## Table of distance to the site's neighbours, maximum gap near the Fermi level and change in volume per atom for point defects in crystals that contain aluminium

The table lists distance to the site's neighbours, maximum gap near the Fermi level and change in volume per atom for 9 point defects in crystals that contain aluminium. All values were calculated at the PBE level with VASP.

```
crystal	crystal structure	defect	mean distance to neighbours (Å)	max. gap near the Fermi level (eV)	change in volume (%)
LaYAl2O6	R32	Sc-doped, cell of 40 atoms	2.1432	3.8	-0.6
Li2AlGaO4	C222_1	Si-doped, cell of 32 atoms	1.6653	3.7	0.3
Al2GaN3	Pmmm	Sc-doped, cell of 48 atoms	2.1734	1.7	1.6
ScAlO3	Pnma	8.33% As	2.6888	1.0	25.1
AlP	wurtzite	O-doped, cell of 36 atoms	2.0968	0.9	-2.9
AlGaInN3	P3m1	B-doped, cell of 24 atoms	1.7350	0.7	-3.6
Y2Sc2AlN5	Cm	10% Pb	2.4883	0.5	1.4
ScAlN2	R-3m	Si-doped, cell of 32 atoms	2.0132	0.5	-0.9
Al3Ga4As7	Cm	Ge-doped, cell of 28 atoms	2.5503	0.4	1.2
```

Among the crystals listed, change in volume per atom is largest for ScAlO3 with 8.33% As and smallest for B-doped AlGaInN3, with 25.1 % and -3.6 % respectively. In most cases, the larger the distance to the site's neighbours, the larger the change in volume per atom. O-doped AlP and Si-doped Li2AlGaO4 do not follow this tendency. The distance to the site's neighbours of O-doped AlP is larger (2.0968 Å vs. 1.6653 Å), yet its change in volume per atom is smaller than that of Si-doped Li2AlGaO4 (-2.9 % vs. 0.3 %). For the 3 entries that contain scandium, the mean change in volume per atom is 8.5 %. It is -0.7 % for all other entries.